# Results for films with (100) faces: surface energy and mean nearest-neighbour distance

Below are 13 films with (100) faces with their surface energy and mean nearest-neighbour distance. All values were calculated with PET-OMat-S in UPET.

| crystal | crystal structure | film | surface energy (J/m²) | mean nearest-neighbour distance (Å) |
|---|---|---|---|---|
| TiNi4W(100) | C2/m | 7.7 Å | 2.444 | 2.514 |
| FeCoNi(100) | Imm2 | 3.7 Å | 2.375 | 2.351 |
| TaNbRu2(100) | P2/m | 13.5 Å | 2.165 | 2.658 |
| TiTaSi4(100) | Amm2 | 5.3 Å | 1.919 | 2.497 |
| Ni7RuSi4(100) | C2/m | 15.2 Å | 1.789 | 2.319 |
| NbMoAs2(100) | Imm2 | 10.0 Å | 1.644 | 2.577 |
| TaNbSb2(100) | Imm2 | 9.2 Å | 1.633 | 2.786 |
| Al3CoNi2(100) | Cmmm | 6.1 Å | 1.629 | 2.444 |
| CeFeSi(100) | P4/nmm | 4.0 Å | 1.260 | 2.260 |
| AlGa2As3(100) | Imm2 | 10.1 Å | 0.612 | 2.470 |
| CuBiS2(100) | Pnma | 12.3 Å | 0.325 | 2.399 |
| Na4AgCl5(100) | Immm | 6.0 Å | 0.322 | 2.762 |
| AlInTl2Se4(100) | I-42m | 4.0 Å | 0.147 | 2.701 |

There is no obvious link between the mean nearest-neighbour distance and the surface energy here. Of all the crystals here, TiNi4W(100) has the highest surface energy (2.444 J/m²) and AlInTl2Se4(100) the lowest (0.147 J/m²).